Calculated Fermi velocity and density of states near the Fermi level of crystals that contain zirconium

The values in the table below are the Fermi velocity and density of states near the Fermi level of 10 crystals that contain zirconium, calculated with r2SCAN using GPAW 26.7.0. I should add that the structures used here had already been relaxed with PBE. The mean atomic mass follows from the formula of each crystal and is not one of the calculated results.

\begin{tabular}{lrrr}
\hline
crystal & mean atomic mass (u) & mean Fermi velocity (×10⁵ m/s) & DOS within 0.2 eV of the Fermi level (states/eV per atom) \\
\hline
ZrAg2 (I4/mmm) & 102.32 & 2.38 & 0.53 \\
ZrPd (CsCl type) & 98.82 & 4.96 & 1.12 \\
ZrWS2 (Pmm2) & 84.80 & 4.81 & 0.51 \\
ZrTaSi2 (Pmmm) & 82.09 & 6.09 & 0.49 \\
ZrNbZn2 (Amm2) & 78.72 & 3.04 & 0.97 \\
ZrTaC2 (Pmmm) & 74.05 & 6.65 & 0.40 \\
ZrTaC2 (P4/mmm) & 74.05 & 8.01 & 0.27 \\
ZrHfCN (P3m1) & 73.93 & 5.52 & 0.29 \\
ZrNiSi2 (P4/mmm) & 51.52 & 5.08 & 0.44 \\
ZrTiN2 (P4/mmm) & 41.78 & 7.36 & 0.42 \\
\hline
\end{tabular}

The Fermi velocity tends to move opposite to the density of states near the Fermi level, in the sense that crystals whose density of states near the Fermi level is higher mostly have a lower Fermi velocity. An example that does not follow the pattern is ZrPd, whose density of states near the Fermi level of 1.12 states/eV per atom exceeds the 0.53 states/eV per atom of ZrAg2, while the Fermi velocity of ZrPd (4.96 ×10⁵ m/s) is higher than that of ZrAg2 (2.38 ×10⁵ m/s).